Overview of the calculated density and volume per atom of elemental crystals

The density and volume per atom of 7 elemental crystals are listed in the table below. All values were calculated with revPBE in GPAW.

| crystal | structure | density (g/cm³) | volume per atom (Å³) |
|---|---|---|---|
| Ta | bcc | 16.2 | 18.52 |
| Ba | bcc | 3.4 | 67.77 |
| Os | hcp | 22.1 | 14.30 |
| Ir | fcc | 21.9 | 14.57 |
| Ru | hcp | 12.1 | 13.87 |
| Ge | I4_1/amd | 6.2 | 19.56 |
| Ge | P6_3/mmc | 4.9 | 24.49 |

The highest density in the table is found for Os (22.1 g/cm³), and the lowest density for Ba (3.4 g/cm³). In most cases, the density is lower where the volume per atom is larger. An exception to this tendency is provided by Ir and Ru: Ir has the larger volume per atom of the two (14.57 Å³ against 13.87 Å³), yet its density (21.9 g/cm³) is higher than that of Ru (12.1 g/cm³). That Ir is denser than Ru despite its larger volume per atom follows from the mean atomic mass: 192.2 u for Ir, compared with 101.1 u for Ru.